### A comparison of mean nearest-neighbour distance and surface energy in films that contain nickel

This section looks at 8 films that contain nickel. For each of them, the mean nearest-neighbour distance and surface energy were calculated with MACE-MPA-0, using MACE 0.3.16.

```json
[
  {"crystal": "Al2Ni(100)", "crystal structure": "C2/m", "film": "6.4 Å", "mean nearest-neighbour distance (Å)": 2.5368, "surface energy (J/m²)": 1.06},
  {"crystal": "Fe3Ni2Pt(100)", "crystal structure": "Cmmm", "film": "3.6 Å", "mean nearest-neighbour distance (Å)": 2.4468, "surface energy (J/m²)": 2.03},
  {"crystal": "FeNi(11-20)", "crystal structure": "WC type", "film": "6.2 Å", "mean nearest-neighbour distance (Å)": 2.4400, "surface energy (J/m²)": 2.53},
  {"crystal": "TiNiSi(001)", "crystal structure": "P4/nmm", "film": "6.2 Å", "mean nearest-neighbour distance (Å)": 2.4319, "surface energy (J/m²)": 1.91},
  {"crystal": "CaNi2As2(100)", "crystal structure": "I4/mmm", "film": "4.1 Å", "mean nearest-neighbour distance (Å)": 2.4075, "surface energy (J/m²)": 0.79},
  {"crystal": "NiPtSi(110)", "crystal structure": "half-Heusler", "film": "5.8 Å", "mean nearest-neighbour distance (Å)": 2.3640, "surface energy (J/m²)": 1.49},
  {"crystal": "CoNiSi4(100)", "crystal structure": "C2/m", "film": "18.5 Å", "mean nearest-neighbour distance (Å)": 2.3056, "surface energy (J/m²)": 1.34},
  {"crystal": "LuNi4P2(001)", "crystal structure": "P4_2/mnm", "film": "3.5 Å", "mean nearest-neighbour distance (Å)": 2.2799, "surface energy (J/m²)": 1.73}
]
```

Looking at the mean nearest-neighbour distance, the two ends of the range are Al2Ni(100) with 2.5368 Å and LuNi4P2(001) with 2.2799 Å. Knowing the mean nearest-neighbour distance of a crystal here does not say much about its surface energy.